# Crystals that contain barium: mean nearest-neighbour distance and band gap

For 12 crystals that contain barium, the mean nearest-neighbour distance and band gap were calculated with SOGGA using VASP, and the results are collected in the table below.

| crystal | structure | mean nearest-neighbour distance (Å) | band gap (eV) |
|---|---|---|---|
| BaWMoO6 | P312 | 2.0271 | 0.00 |
| BaMo2O6 | P-31m | 2.0365 | 0.00 |
| BaTiO3 | R-3 | 2.0449 | 3.54 |
| BaW2O6 | P-31m | 2.0474 | 0.00 |
| BaTiO3 | P4mm | 2.0891 | 1.82 |
| Ba2LuRuO6 | Fm-3m | 2.1589 | 0.00 |
| BaSrScBiO6 | R3 | 2.1907 | 2.06 |
| Ba2ScBiO6 | R-3 | 2.2266 | 1.96 |
| BaTiSe3 | P4mm | 2.6493 | 0.00 |
| Ba2Ca2BiPS | I4mm | 2.9273 | 0.26 |
| Ba2Ca2BiAsS | I4mm | 2.9439 | 0.33 |
| Ba2Ca2BiSbS | I4mm | 2.9776 | 0.38 |

In the series Ba2Ca2BiPS 0.26 eV, Ba2Ca2BiAsS 0.33 eV, Ba2Ca2BiSbS 0.38 eV, where one element is swapped for the next one down its group, every step brings a rise in the band gap. In this table the band gap and the mean nearest-neighbour distance vary without any obvious connection to one another. The 3 crystals that contain titanium have a mean band gap of 1.79 eV, against 0.55 eV for the rest.